Table of mean nearest-neighbour distance and ionisation energy for films with (11-20) faces

This table covers 11 films with (11-20) faces. It gives their mean nearest-neighbour distance and ionisation energy, calculated with PBE. The program was SIESTA.

```
crystal              crystal structure                   film  mean nearest-neighbour distance (Å)  ionisation energy (eV)
MgZn4S5(11-20)                     R3m                  7.8 Å                                2.331                    6.15
Zn2SeS(11-20)                     P3m1                  5.9 Å                                2.364                    6.13
CdS(11-20)                    wurtzite                  8.4 Å                                2.513                    6.06
ZnCdSeS(11-20)                    P3m1                  8.2 Å                                2.419                    5.97
Cd2PCl(11-20)                     P3m1                  6.4 Å                                2.527                    5.24
GaInAsN(11-20)                    P3m1                  7.6 Å                                2.118                    5.07
MgSnAs2(11-20)                     R3m                  8.7 Å                                2.607                    5.04
NaBeAs(11-20)                 P6_3/mmc                  5.7 Å                                2.371                    4.38
CaMg2Bi2(11-20)                  P-3m1                  9.5 Å                                3.003                    3.90
Lu2Sc2BiSb2P(11-20)                  –  9 Å, P at the surface                                2.747                    3.88
Na6SiTe(11-20)                   P-6m2                  5.3 Å                                2.989                    1.71
```

The largest mean nearest-neighbour distance belongs to CaMg2Bi2(11-20), at 3.003 Å. The smallest mean nearest-neighbour distance belongs to GaInAsN(11-20), at 2.118 Å. The mean nearest-neighbour distance and the ionisation energy tend to move in opposite directions. A larger mean nearest-neighbour distance usually comes with a lower ionisation energy. Compare CdS(11-20) and GaInAsN(11-20). The mean nearest-neighbour distance of CdS(11-20) is larger: 2.513 Å against 2.118 Å. But its ionisation energy is higher: 6.06 eV against 5.07 eV. A close mean nearest-neighbour distance does not imply a close ionisation energy. For CaMg2Bi2(11-20) the values are 3.003 Å and 3.90 eV. For Na6SiTe(11-20) they are 2.989 Å and 1.71 eV.